## Crystals of the Cu3Au type: calculated Young's modulus, volume per atom and Drude plasma energy

Using VASP 6.6.1 with PBEsol, we obtained the Young's modulus, volume per atom and Drude plasma energy of 11 crystals of the Cu3Au type, listed below.

```
crystal  Young's modulus (GPa)  volume per atom (Å³)  Drude plasma energy (eV)
AlIn3                     17.1                  23.5                      11.0
LuAl3                    164.8                  18.1                       6.1
Ag3Au                     98.2                  16.7                       8.7
LuPd3                    177.0                  16.1                       4.9
PdPt3                    198.2                  14.9                       7.8
Pt3Ir                    293.5                  14.8                       8.2
NiPt3                    261.4                  14.0                       7.2
VIr3                     584.2                  13.7                       5.5
Rh3Ru                    473.0                  13.4                       8.9
NiTc3                    378.9                  13.0                       7.7
AlNi3                    244.2                  10.9                       4.4
```

As a general tendency, the volume per atom is smaller in crystals whose Young's modulus is higher. An exception appears for VIr3 and AlNi3, where VIr3 has the higher Young's modulus (584.2 GPa against 244.2 GPa) but a larger volume per atom (13.7 Å³ against 10.9 Å³). The 3 crystals that contain nickel have a mean volume per atom of 12.6 Å³, compared with 16.4 Å³ for the rest.